**Crystals that contain oxygen, calculated elastic constant C12 and Poisson's ratio**

For 10 crystals that contain oxygen, we calculated the elastic constant C12 and Poisson's ratio with MACE-MPA-0, using MACE 0.3.16. The results are collected in the table below.

| crystal | C12 (GPa) | Poisson's ratio |
|---|---|---|
| Sr3GaO (Pm-3m) | 24 | 0.210 |
| SrSn2PbO6 (Fm-3m) | 75 | 0.253 |
| SrCdO2 (P4/mmm) | 66 | 0.257 |
| Mg2HfGeO6 (R3) | 111 | 0.266 |
| KBa3Ru2O9 (P6_3/mmc) | 48 | 0.292 |
| SmCuBiO4 (I4mm) | 132 | 0.292 |
| SrPbO2 (P4/mmm) | 55 | 0.295 |
| Be3CdO4 (I-42m) | 132 | 0.296 |
| Mg4HfSiO8 (F-43m) | 112 | 0.301 |
| BaCaRu2O6 (P4/mmm) | 151 | 0.367 |

Of all entries, BaCaRu2O6 has the highest Poisson's ratio (0.367), while Sr3GaO has the lowest (0.210). The Poisson's ratio and the elastic constant C12 broadly follow each other in this table: where one is higher, the other is mostly higher. Against the tendency, the elastic constant C12 of KBa3Ru2O9 is lower than that of SrSn2PbO6 (48 GPa against 75 GPa), even though KBa3Ru2O9 has the higher Poisson's ratio (0.292 against 0.253).